Calculated elastic constant C44, Young's modulus and volume per atom for crystals of space group P-3m1 that contain sulfur

We calculated the elastic constant C44, Young's modulus and volume per atom for 9 crystals of space group P-3m1 that contain sulfur, using rVV10 in the unnamed plane-wave code, and collected the results in the table that follows.

```json
[
  {"crystal": "NbSn3S8", "C44 (GPa)": 8, "Young's modulus (GPa)": 47.1, "volume per atom (Å³)": 23.199},
  {"crystal": "TaWS4", "C44 (GPa)": 10, "Young's modulus (GPa)": 79.0, "volume per atom (Å³)": 19.334},
  {"crystal": "Hf3NbS8", "C44 (GPa)": 11, "Young's modulus (GPa)": 65.8, "volume per atom (Å³)": 21.941},
  {"crystal": "Hf3MoS8", "C44 (GPa)": 12, "Young's modulus (GPa)": 67.7, "volume per atom (Å³)": 21.614},
  {"crystal": "Ta3NbS8", "C44 (GPa)": 14, "Young's modulus (GPa)": 73.9, "volume per atom (Å³)": 19.992},
  {"crystal": "TaNb3S8", "C44 (GPa)": 14, "Young's modulus (GPa)": 73.3, "volume per atom (Å³)": 19.963},
  {"crystal": "ZrNb3S8", "C44 (GPa)": 15, "Young's modulus (GPa)": 74.7, "volume per atom (Å³)": 20.571},
  {"crystal": "Sc2Ge2Se3S2", "C44 (GPa)": 16, "Young's modulus (GPa)": 61.3, "volume per atom (Å³)": 23.048},
  {"crystal": "NbPt3S8", "C44 (GPa)": 16, "Young's modulus (GPa)": 59.3, "volume per atom (Å³)": 19.994}
]
```

Knowing the elastic constant C44 of a crystal here doesn't tell you much about its volume per atom, since the two aren't related in any obvious way.